## Calculated formation energy, density of states near the Fermi level and maximum atomic spin moment, crystals that contain palladium

I computed formation energy, density of states near the Fermi level and maximum atomic spin moment for 8 crystals that contain palladium with PBEsol, using VASP 6.6.1. The results are in the table.

| crystal | formation energy (eV/atom) | DOS within 0.2 eV of the Fermi level (states/eV per atom) | max. spin moment of an atom (μB) |
|---|---|---|---|
| CoAu2Pd3Sn2 (Pmm2) | -0.2113 | 0.7 | 1.399 |
| V2NiPdSi2 (R3m) | -0.0703 | 0.8 | 0.655 |
| MnFeNiPd (Pmm2) | 0.0314 | 0.9 | 3.363 |
| Co5Pd3 (Pm) | 0.0739 | 0.9 | 1.820 |
| Co3Ni3Pd (R3) | 0.0352 | 1.0 | 1.702 |
| CoNiPd2 (Pmm2) | 0.0471 | 1.1 | 1.929 |
| Co3Pd (Cu3Au type) | 0.0768 | 1.1 | 1.749 |
| CoNiPd2 (P2/m) | 0.0944 | 1.4 | 1.943 |

A higher formation energy tends to go with a higher density of states near the Fermi level, though not in every case. Compare Co5Pd3 and Co3Ni3Pd. The formation energy of Co5Pd3 is higher (0.0739 eV/atom against 0.0352 eV/atom), but its density of states near the Fermi level, 0.9 states/eV per atom, is lower than that of Co3Ni3Pd, 1.0 states/eV per atom. The formation energy ranges from -0.2113 eV/atom for CoAu2Pd3Sn2 to 0.0944 eV/atom for CoNiPd2 (P2/m).